### Table of outward shift of the neighbours and defect formation energy for palladium vacancies

Listed here are 14 palladium vacancies with their outward shift of the neighbours and defect formation energy. The values come from calculations with PBE, run in VASP.

| crystal | crystal structure | defect | mean outward shift of neighbours (Å) | defect formation energy (eV) |
|---|---|---|---|---|
| PdTeSe | P3m1 | Pd vacancy, cell of 26 atoms | 0.299 | 1.34 |
| Sr2PdO3 | Immm | Pd vacancy, +3.6% biaxial strain in the (001) plane, cell of 29 atoms | 0.192 | 1.66 |
| NaPd3O4 | Pm-3n | Pd vacancy, cell of 31 atoms | 0.077 | 2.59 |
| PdS | P4_2/m | Pd vacancy (site 2 of 3), cell of 31 atoms | 0.035 | 2.23 |
| SrPd2 | cubic Laves | Pd vacancy, cell of 23 atoms | 0.013 | 1.72 |
| CdPd5Se | P4/mmm | Pd vacancy (12-fold site), cell of 27 atoms | -0.018 | 1.29 |
| MgPd3 | I4/mmm | Pd vacancy (site 2 of 3), cell of 31 atoms | -0.030 | 1.35 |
| Pd5PtSi3 | Amm2 | Pd vacancy (site 2 of 3), cell of 35 atoms | -0.042 | 1.43 |
| Ni2Pd | CdI2 type | Pd vacancy, cell of 26 atoms | -0.043 | 1.18 |
| PdIr2 | I4/mmm | Pd vacancy, cell of 26 atoms | -0.044 | 1.59 |
| PdPt | P4/mmm | Pd vacancy, −0.75% biaxial strain in the (001) plane, cell of 31 atoms | -0.057 | 0.92 |
| ZnAl4Pd | I222 | Pd vacancy, −1.2% biaxial strain in the (100) plane, cell of 23 atoms | -0.061 | 2.11 |
| PdSi | Pnma | Pd vacancy, cell of 31 atoms | -0.090 | 2.02 |
| PdPtSi2 | P2_1/m | Pd vacancy, cell of 31 atoms | -0.101 | 1.69 |

Sorting the table by defect formation energy does not bring the outward shifts of the neighbours into any clear order.

Neutral defects are assumed throughout, with energies for atoms exchanged with the pure elements.